The table below collects the calculated densities of states near the Fermi level of 11 crystals that contain nitrogen, obtained with BLYP in VASP. The structures used here had been relaxed beforehand with PBEsol. Only the mean atomic mass was not calculated, since it follows directly from the formula.

```
crystal            DOS within 0.2 eV of the Fermi level (states/eV per atom)  mean atomic mass (u)
NbN (WC type)                                                           0.12                    53
TaNb3N4 (Imm2)                                                          0.19                    64
NbN (wurtzite)                                                          0.31                    53
Ta4CN3 (Cmmm)                                                           0.34                    97
HfTiCrN3 (Imm2)                                                         0.37                    53
ZrWN2 (P-6m2)                                                           0.39                    76
Nb4CN3 (Cmmm)                                                           0.41                    53
TiN (rock salt)                                                         0.42                    31
Ti2AlN (P6_3/mmc)                                                       0.48                    34
ZrTi2N2O (I4mm)                                                         0.54                    38
V4CN3 (Cmmm)                                                            0.75                    32
```

With 0.75 states/eV per atom, V4CN3 has the highest density of states near the Fermi level in the table, and NbN (WC type) has the lowest, at 0.12 states/eV per atom. Where the density of states near the Fermi level is higher, the mean atomic mass is usually lower. For ZrWN2, the density of states near the Fermi level of 0.39 states/eV per atom exceeds the 0.12 states/eV per atom of NbN (WC type), yet its mean atomic mass is higher, 76 u against 53 u, contrary to the trend.